### Crystals that contain sulfur: minimum direct gap, volume per atom and density

Using CP2K 2026.2 with PBE+D3, the minimum direct gap, volume per atom and density were calculated for 18 crystals that contain sulfur. The table below shows what came out. The column with the mean atomic mass is different from the others, because it depends only on the formula and not on any calculation.

| crystal | structure | mean atomic mass (u) | minimum direct gap (eV) | volume per atom (Å³) | density (g/cm³) |
|---|---|---|---|---|---|
| Li2S | antifluorite | 15.3 | 4.46 | 14.707 | 1.729 |
| SO2 | Pmc2_1 | 21.4 | 4.20 | 15.011 | 2.362 |
| LiHS | Ama2 | 13.3 | 3.36 | 15.253 | 1.452 |
| BaCu2S2 | I4/mmm | 65.7 | 0.33 | 19.043 | 5.730 |
| P4S3O3 | C2 | 26.8 | 2.39 | 19.334 | 2.302 |
| AlInCu2S4 | I-4 | 49.6 | 0.65 | 19.741 | 4.176 |
| Cd3SeS2 | C2 | 80.1 | 0.51 | 23.354 | 5.692 |
| Zn2TeS | R3m | 72.6 | 0.29 | 24.061 | 5.011 |
| Sb2S3 | Pnma | 67.9 | 1.25 | 24.814 | 4.547 |
| SnSeS | P2_1/m | 76.6 | 0.89 | 25.025 | 5.081 |
| SnSeS | P3m1 | 76.6 | 0.93 | 25.101 | 5.066 |
| Sb2S3 | C2/m | 67.9 | 0.76 | 25.312 | 4.457 |
| Sn2Se3S | P-3m1 | 84.4 | 0.89 | 25.964 | 5.398 |
| Hg3TeS2 | C2 | 132.2 | 0.53 | 26.790 | 8.197 |
| SrS | rock salt | 59.8 | 3.34 | 27.632 | 3.596 |
| BiSBr | Pnma | 107.0 | 1.95 | 28.088 | 6.324 |
| Bi2Se2S | R-3m | 121.6 | 0.16 | 28.128 | 7.178 |
| Bi6Te4Se3S2 | Cm | 137.7 | 0.21 | 31.091 | 7.354 |

As a rule, crystals with a higher density have a smaller minimum direct gap, though the rule does not hold in every case. BiSBr does not follow this pattern. Its density of 6.324 g/cm³ is higher than the 4.176 g/cm³ of AlInCu2S4, yet its minimum direct gap, 1.95 eV, is larger than that of AlInCu2S4 (0.65 eV).